Calculated elastic constant C44 and formation energy of crystals of space group P-6m2

Listed below are 12 crystals of space group P-6m2 with their elastic constant C44 and formation energy. All values were calculated with MACE-MPA-0+D3(BJ), using MACE.

<table>
<tr><th>crystal</th><th>C44 (GPa)</th><th>formation energy (eV/atom)</th></tr>
<tr><td>B2PN</td><td>11.5</td><td>0.0564</td></tr>
<tr><td>Al2PN</td><td>21.4</td><td>−0.1048</td></tr>
<tr><td>WMoTe4</td><td>14.7</td><td>−0.1804</td></tr>
<tr><td>B6PN5</td><td>3.3</td><td>−0.6340</td></tr>
<tr><td>Mg2PBr</td><td>22.3</td><td>−0.8051</td></tr>
<tr><td>Y2GaInSe6</td><td>23.8</td><td>−1.1160</td></tr>
<tr><td>Y2GaInS6</td><td>31.8</td><td>−1.3706</td></tr>
<tr><td>Y4As2Se3</td><td>10.5</td><td>−1.3918</td></tr>
<tr><td>Sc2CdSnO6</td><td>43.1</td><td>−2.3958</td></tr>
<tr><td>MgSc2SnO6</td><td>67.1</td><td>−2.8374</td></tr>
<tr><td>Y2GaInO6</td><td>84.9</td><td>−2.8606</td></tr>
<tr><td>LuSc2AlO6</td><td>91.3</td><td>−3.5128</td></tr>
</table>

A higher elastic constant C44 tends to go with a lower formation energy, though not in every case. Not every pair follows the tendency. Al2PN has a higher elastic constant C44 than Y4As2Se3 (21.4 GPa and 10.5 GPa), but its formation energy is higher (−0.1048 eV/atom and −1.3918 eV/atom). Y2GaInO6 84.9 GPa, Y2GaInS6 31.8 GPa, Y2GaInSe6 23.8 GPa: with one element going down the group, the elastic constant C44 decreases each time.